This table lists the density of states near the Fermi level, work function and net spin moment per atom of 6 films that contain iron. The values were calculated with AM05 in SIESTA 5.4.2. The atomic positions and cells were relaxed with PBEsol beforehand.

| crystal | crystal structure | film | DOS within 0.2 eV of the Fermi level (states/eV per atom) | work function (eV) | net moment per atom (μB) |
|---|---|---|---|---|---|
| Fe3Ni2(100) | C2/m | 5.7 Å | 1.117 | 4.2 | 1.9 |
| Fe3CoNiPd(010) | Amm2 | 7.3 Å | 1.046 | 4.3 | 1.8 |
| FeNi(110) | P4/mmm | 3.5 Å | 0.995 | 4.3 | 1.8 |
| FePt(110) | P4/mmm | 3.8 Å | 0.980 | 4.9 | 1.8 |
| KFe2As2(101) | I4/mmm | 7.1 Å | 0.834 | 3.6 | 0.6 |
| LaFeGe3(100) | I4mm | 6.5 Å | 0.821 | 3.7 | 0.3 |

Among these crystals, the net spin moment per atom is largest for Fe3Ni2(100), with 1.9 μB. It is smallest for LaFeGe3(100), with 0.3 μB. The columns for net spin moment per atom and density of states near the Fermi level show a trend. The density of states near the Fermi level mostly increases as the net spin moment per atom increases. I split the table into two groups. The 3 crystals that contain nickel have a mean net spin moment per atom of 1.8 μB. For the rest, the mean is 0.9 μB.